Below are elastic constant C11 and Young's modulus for 8 crystals of three elements. The values come from SCAN calculations run in VASP 6.6.1.

| crystal | structure | C11 (GPa) | Young's modulus (GPa) |
|---|---|---|---|
| Al4As3P | P-43m | 119 | 114.9 |
| NaLi2As | Heusler | 66 | 64.5 |
| CsPbCl3 | cubic perovskite | 63 | 29.3 |
| La3PbC | Pm-3m | 134 | 106.4 |
| CsHgCl3 | cubic perovskite | 54 | 33.1 |
| SrZrO3 | cubic perovskite | 348 | 246.0 |
| ZrSnO3 | cubic perovskite | 331 | 207.4 |
| Y3PbC | Pm-3m | 180 | 151.4 |

- As a rule, where the elastic constant C11 is higher, the Young's modulus is higher too.
- CsPbCl3 and CsHgCl3 go against this. CsPbCl3 has the higher elastic constant C11 (63 GPa against 54 GPa), yet its Young's modulus is lower: 29.3 GPa against 33.1 GPa.
- SrZrO3 has the highest elastic constant C11 in the table, 348 GPa. CsHgCl3 has the lowest, 54 GPa.